# Calculated distance to the site's neighbours and change in volume per atom for gallium-doped crystals that contain silicon

For 7 gallium-doped crystals that contain silicon, the distance to the site's neighbours and change in volume per atom given here were computed with PET-OMat-S, using UPET 0.3.1.

```
crystal    crystal structure                      defect  mean distance to neighbours (Å)  change in volume (%)
In2SiGeO7                 Cm  Ga-doped, cell of 44 atoms                           2.0524                 -1.95
MoSiGe                  I4mm  Ga-doped, cell of 27 atoms                           2.6953                 -0.04
Ni3Si             Cu3Au type  Ga-doped, cell of 32 atoms                           2.5147                  0.73
Si                      C2/m  Ga-doped, cell of 32 atoms                           2.4194                  0.75
SiC              zinc blende  Ga-doped, cell of 54 atoms                           2.0048                  0.90
SrSiO3      cubic perovskite  Ga-doped, cell of 40 atoms                           1.9901                  2.73
SiGe3O8                 C2/m  Ga-doped, cell of 48 atoms                           1.9670                  1.91
```

The largest change in volume per atom in the set belongs to Ga-doped SrSiO3 (2.73 %), and the smallest belongs to Ga-doped In2SiGeO7 (-1.95 %). On the whole, the change in volume per atom runs against the distance to the site's neighbours. Where the distance to the site's neighbours is larger, the change in volume per atom is usually smaller.

Among the crystals that break the pattern are Ga-doped Ni3Si and Ga-doped In2SiGeO7, where a larger distance to the site's neighbours for Ga-doped Ni3Si (2.5147 Å against 2.0524 Å) goes with a larger change in volume per atom (0.73 % against -1.95 %). Taking only the 3 crystals that contain germanium, the change in volume per atom averages -0.03 %, whereas the others average 1.28 %.